**Crystals that contain sodium and their calculated bulk modulus, density, longitudinal speed of sound and Young's modulus**

This table gives the bulk modulus, density, longitudinal speed of sound and Young's modulus of 19 crystals that contain sodium as calculated with MACE-MPA-0 in MACE 0.3.16.

| crystal | bulk modulus (GPa) | density (g/cm³) | longitudinal speed of sound (km/s) | Young's modulus (GPa) |
|---|---|---|---|---|
| Cs2NaCuO2 (C2/m) | 14.70 | 3.444 | 2.5 | 15 |
| Na3LiBr4 (P-43m) | 14.85 | 2.445 | 2.7 | 6 |
| Na6SbPS8 (P-4) | 22.10 | 2.461 | 3.4 | 13 |
| Na4ZnCdS4 (I222) | 26.88 | 2.828 | 3.9 | 30 |
| Na3IO (Pm-3m) | 34.18 | 3.270 | 4.6 | 63 |
| Na3InO2 (Pmmm) | 35.35 | 3.354 | 4.5 | 59 |
| NaYBiI (P4/mmm) | 35.78 | 5.646 | 3.2 | 46 |
| Na5In3O4 (Cmmm) | 38.35 | 4.143 | 4.3 | 69 |
| NaFe2S4 (P2/m) | 41.09 | 3.406 | 4.4 | 50 |
| Na7LiB4O10 (P1) | 46.45 | 2.398 | 5.4 | 48 |
| NaGa6Pd (P4/mmm) | 49.75 | 5.714 | 3.5 | 43 |
| KNaSb2O6 (R3) | 50.61 | 4.433 | 4.5 | 75 |
| NaC (I4_1/acd) | 50.69 | 1.615 | 6.6 | 39 |
| NaSr2BrO6 (Fm-3m) | 92.45 | 4.852 | 5.7 | 128 |
| NaLiZrMoO6 (R3) | 94.64 | 4.314 | 6.1 | 128 |
| NaLiLa2Hf4O12 (P1) | 145.24 | 7.592 | 5.8 | 209 |
| NaZr2BiO6 (Fm-3m) | 162.09 | 5.881 | 6.5 | 165 |
| NaLaRu2O6 (Imm2) | 165.61 | 6.345 | 5.9 | 113 |
| NaLaTi2O6 (Fm-3m) | 189.59 | 4.935 | 8.1 | 261 |

In most pairs of crystals, the one with the higher density also has the higher Young's modulus. NaGa6Pd and Na5In3O4 go against this tendency: NaGa6Pd has the higher density (5.714 g/cm³ against 4.143 g/cm³), yet its Young's modulus is lower, 43 GPa against 69 GPa. Averaged over the 3 crystals that contain lanthanum, the density is 6.291 g/cm³, and over the remaining ones it is 3.763 g/cm³.